Listed here are 12 crystals that contain zirconium with their mean nearest-neighbour distance and density, calculated at the PBE level using Quantum ESPRESSO. Unlike the other columns, the mean atomic mass was not calculated but derived from the formula of each crystal.

| crystal | structure | mean nearest-neighbour distance (Å) | density (g/cm³) | mean atomic mass (u) |
|---|---|---|---|---|
| ZrGeN2 | R-3m | 2.30 | 6.087 | 48.0 |
| ZrHf | C2/m | 3.15 | 9.742 | 134.9 |
| ScZrN2 | P4/mmm | 2.27 | 5.792 | 41.0 |
| ZrTe | NiAs type | 2.94 | 7.505 | 109.4 |
| BaZrAl4Au4 | P4mm | 2.69 | 8.990 | 112.4 |
| ZrHf4C2N3 | Imm2 | 2.28 | 11.900 | 87.1 |
| Zr2N2O | P1 | 2.09 | 5.783 | 45.3 |
| Sr2ZrSnO6 | Pmna | 2.18 | 5.729 | 48.1 |
| ZrTiO4 | P2_12_12 | 1.96 | 4.841 | 33.8 |
| ZrHf4N5 | R-3m | 2.27 | 12.297 | 87.5 |
| Mg2ZrTiO6 | P4/mmm | 2.09 | 3.717 | 28.4 |
| ZrN | WC type | 2.33 | 7.003 | 52.6 |

ZrHf has the largest mean nearest-neighbour distance in the table, at 3.15 Å, while ZrTiO4 has the smallest, at 1.96 Å. A larger mean nearest-neighbour distance usually goes together with a higher mean atomic mass in this table. Compared with ZrHf4N5, ZrGeN2 has a larger mean nearest-neighbour distance, 2.30 Å against 2.27 Å. Its mean atomic mass, however, is lower: 48.0 u for ZrGeN2 and 87.5 u for ZrHf4N5. A similar mean nearest-neighbour distance need not mean a similar mean atomic mass. ScZrN2 and ZrHf4C2N3 have mean nearest-neighbour distances of 2.27 Å and 2.28 Å, but mean atomic masses of 41.0 u and 87.1 u.